Crystals that contain iron: density of states near the Fermi level, net spin moment per atom and degree of spin polarisation near the Fermi level

This table summarizes calculated values of density of states near the Fermi level, net spin moment per atom and degree of spin polarisation near the Fermi level for 16 crystals that contain iron. Each value comes from MS2, as implemented in VASP. Before these calculations, the crystal structures had been relaxed with PBEsol.

```
crystal    structure  DOS within 0.2 eV of the Fermi level (states/eV per atom)  net moment per atom (μB)  degree of spin polarisation (%)
FeCo            Cmmm                                                       0.53                     2.239                             42.4
Fe5Co4Pd      P4/mmm                                                       0.51                     2.204                             48.3
MnFeCo6       P4/mmm                                                       0.77                     1.936                             15.8
FeNi       CsCl type                                                       1.06                     1.775                             71.1
MnFe3           P2/m                                                       0.68                     1.754                             27.1
Fe2Co3Ni3       P4mm                                                       0.59                     1.587                             50.1
Fe2Co3Ni3      P-4m2                                                       0.51                     1.563                             42.2
Fe2Co3Pt3       P4mm                                                       0.68                     1.527                             43.6
FeCoNiPt        Pmmm                                                       0.36                     1.466                              6.4
ZnCrFeHg        P4mm                                                       0.46                     1.396                             24.7
MnFeNi6       P4/mmm                                                       0.41                     1.359                             23.0
MnFe2CoB2         Cm                                                       0.56                     0.908                             15.5
Ba2TaFeO6     P4/mmm                                                       0.27                     0.222                             27.7
KLaHfFeO6      F-43m                                                       0.35                     0.200                            100.0
La2ScFeO6     P4/mmm                                                       0.29                     0.100                             99.9
La2AlFeO6       I4/m                                                       0.49                     0.100                            100.0
```

The crystals FeNi and MnFe3 have nearly the same net spin moment per atom, 1.775 μB and 1.754 μB, yet their densities of states near the Fermi level differ clearly, at 1.06 states/eV per atom and 0.68 states/eV per atom. Crystals with a larger net spin moment per atom tend to have a higher density of states near the Fermi level as well. Among the departures from this tendency is Fe5Co4Pd. Its net spin moment per atom of 2.204 μB exceeds the 1.527 μB of Fe2Co3Pt3, whereas its density of states near the Fermi level (0.51 states/eV per atom) is lower than the 0.68 states/eV per atom found for Fe2Co3Pt3.